**Effective electron mass, formation energy, effective hole mass and density across crystals of space group I4mm**

The table below lists the effective electron mass, formation energy, effective hole mass and density of 12 crystals of space group I4mm, all calculated with PBEsol in VASP.

```
crystal        electron mass (mₑ)  formation energy (eV/atom)  hole mass (mₑ)  density (g/cm³)
Ca4AsPO                       0.3                       -1.75             0.4            3.084
Ba2SrSc2S6                    0.9                       -2.02             0.6            3.687
YSc2Al2N5                     0.2                       -1.53             0.4            4.554
Ca3HfTiO7                     0.6                       -3.23             1.3            4.933
Ca3HfGeO7                     0.5                       -2.87             1.3            5.318
KMnTlF4                       0.7                       -2.27             1.2            5.321
Sr3ZrHfO7                     0.5                       -3.33             1.4            6.101
MgSnPb3S5                     0.2                       -0.67             0.2            6.380
Sr3HfGeO7                     0.5                       -2.92             1.4            6.453
Ba3HfGeO7                     0.6                       -2.90             4.5            7.369
Hg2IF                         0.7                       -0.71             0.7            7.827
HfTiSn2Pb4O12                 0.4                       -2.01             0.8            9.174
```

There is a general tendency for the formation energy to be lower where the effective hole mass is larger, with some exceptions. Ba3HfGeO7 doesn't fit that tendency. Its effective hole mass is larger than that of Ca3HfTiO7 (4.5 mₑ against 1.3 mₑ), yet its formation energy is higher (-2.90 eV/atom against -3.23 eV/atom).